## Band gaps of crystals of two elements

Listed below are 7 crystals of two elements together with their band gaps. The values come from PBEsol+SOC calculations performed in Quantum ESPRESSO 7.5. Structural relaxation was carried out beforehand with r2SCAN, and the resulting structures were used without further change. The mean atomic mass given in the table is derived from the composition alone.

| crystal | structure | band gap (eV) | mean atomic mass (u) |
|---|---|---|---|
| CsI | CsCl type | 3.380 | 129.91 |
| RbI | CsCl type | 3.189 | 106.18 |
| KI | CsCl type | 3.118 | 83.00 |
| AlAs | wurtzite | 1.508 | 50.95 |
| WSi2 | P6/mmm | 0.000 | 80.00 |
| AlAs | rock salt | 0.000 | 50.95 |
| AlAs | NiAs type | 0.000 | 50.95 |

A consistent increase of the band gap is seen down the group: KI 3.118 eV, RbI 3.189 eV, CsI 3.380 eV. Taken as a whole, the entries with a larger band gap also show a higher mean atomic mass in most cases. One departure concerns AlAs (wurtzite) and WSi2. The band gap is 1.508 eV for AlAs (wurtzite) and 0.000 eV for WSi2, while the mean atomic mass is 50.95 u and 80.00 u respectively, so the mean atomic mass of AlAs (wurtzite) is lower despite the larger band gap. Splitting the table by whether the crystals contain iodine gives mean band gaps of 3.229 eV for those 3 and 0.377 eV for the rest.